# Outward shift of the neighbours, defect formation energy and maximum shift of a host atom of point defects in crystals that contain vanadium from calculation

Below are 10 point defects in crystals that contain vanadium. Their outward shift of the neighbours, defect formation energy and maximum shift of a host atom come from MACE-MPA-0 calculations carried out in MACE.

```
crystal   crystal structure                                                          defect  mean outward shift of neighbours (Å)  defect formation energy (eV)  max. shift of a host atom (Å)
TaVBe2B2              P-6m2                             Ta-on-Be antisite, cell of 24 atoms                                 0.131                          6.77                            0.3
VAlC2                P6_3mc                                    Al vacancy, cell of 31 atoms                                 0.141                          4.64                            0.2
V2AlC              P6_3/mmc                              C-on-Al antisite, cell of 32 atoms                                -0.077                          3.86                            0.2
NbVC2                 P-6m2                                    Nb vacancy, cell of 35 atoms                                 0.103                          3.62                            0.2
TaV2            cubic Laves                                     V vacancy, cell of 23 atoms                                -0.057                          2.84                            0.1
VSiC2                P6_3mc       Si-on-C antisite (next to 3 Si and 1 V), cell of 32 atoms                                 0.285                          2.12                            0.6
V3Al2WC2               P3m1  V-on-Al antisite (next to 6 Al, 3 V and 3 W), cell of 32 atoms                                -0.009                          0.88                            0.0
NbVN2                  Pmm2                              V-on-Nb antisite, cell of 32 atoms                                -0.054                          0.12                            0.1
V3As2Se3              P-62m                              V-on-As antisite, cell of 24 atoms                                 0.348                         -0.91                            0.5
V4C3N                 Pm-3m                                     C vacancy, cell of 31 atoms                                 0.130                         -0.99                            0.1
```

A larger outward shift of the neighbours tends to go with a larger maximum shift of a host atom in this table. The tendency does not hold for the V-on-Al antisite in V3Al2WC2 and the C-on-Al antisite in V2AlC. Although the V-on-Al antisite in V3Al2WC2 has the larger outward shift of the neighbours, -0.009 Å compared with -0.077 Å, its maximum shift of a host atom of 0.0 Å is smaller than the 0.2 Å of the C-on-Al antisite in V2AlC. The outward shift of the neighbours ranges from -0.077 Å for the C-on-Al antisite in V2AlC to 0.348 Å for the V-on-As antisite in V3As2Se3. Defect energies are given for neutral defects, with atoms exchanged with the pure elements.